Effective electron mass and effective hole mass of crystals that contain sulfur

PBE+D3 calculations performed in SIESTA 5.4.2 provide the effective electron mass and effective hole mass of the 10 crystals that contain sulfur collected here. Prior to these calculations, all structures were relaxed with PBE+D3(BJ).

```
crystal               electron mass (mₑ)  hole mass (mₑ)
GaIn3TeSe2S (P31m)                  0.09           0.170
GaIn3S4 (Cm)                        0.16           0.285
SnSeS (P3m1)                        0.31           0.642
Bi2Sb2TeSe4S (Pm)                   0.26           0.158
Ga4TeSe2S (R3m)                     0.11           0.292
In2SeS (P3m1)                       0.10           0.192
Ga8Te3Se3S2 (Pm)                    0.14           0.224
Ga3In9TeSe6S5 (P31m)                0.11           0.213
GaInSeS (P3m1)                      0.13           0.244
Bi4Se3S3 (C2/m)                     0.15           0.168
```

A comparison of the effective hole mass and effective electron mass columns reveals no consistent trend. Calculations of this kind do not show whether all of these crystals can be made, and some of them exist only on paper.